Each row holds one of 14 crystals of two elements, with its Poisson's ratio, elastic constant C11 and linear thermal expansion coefficient at 300 K as calculated by PET-OMAD-S in UPET 0.3.1.

```
crystal             Poisson's ratio  C11 (GPa)  linear thermal expansion at 300 K (×10⁻⁶/K)
YAu2 (I4/mmm)                 0.320      134.0                                        14.27
CrSi2 (P6_222)                0.214      402.5                                         7.84
NbZn3 (Cu3Au type)            0.275      204.4                                        14.00
Al2S3 (R-3c)                  0.273      176.2                                         8.55
CdAu3 (Cu3Au type)            0.432      152.0                                        17.11
TiB (rock salt)               0.329      404.0                                         6.66
WMo2 (I4/mmm)                 0.332      435.1                                         5.34
ScRh3 (Cu3Au type)            0.310      253.0                                         9.84
CdAs2 (I4_122)                0.303       46.8                                         6.83
InF3 (R-3c)                   0.096       40.4                                        32.77
ScAg (CsCl type)              0.333      107.4                                        15.25
SrSi2 (I4_1/amd)              0.220       84.5                                        21.10
AuSn (NiAs type)              0.362      110.7                                        15.99
BeRh (CsCl type)              0.284      370.5                                         9.93
```

Crystals with a larger linear thermal expansion coefficient at 300 K mostly have a lower elastic constant C11. NbZn3 and CdAs2 run against this tendency: NbZn3 has the larger linear thermal expansion coefficient at 300 K (14.00 ×10⁻⁶/K against 6.83 ×10⁻⁶/K), yet its elastic constant C11 is higher (204.4 GPa against 46.8 GPa). The elastic constant C11 ranges from 40.4 GPa for InF3 to 435.1 GPa for WMo2.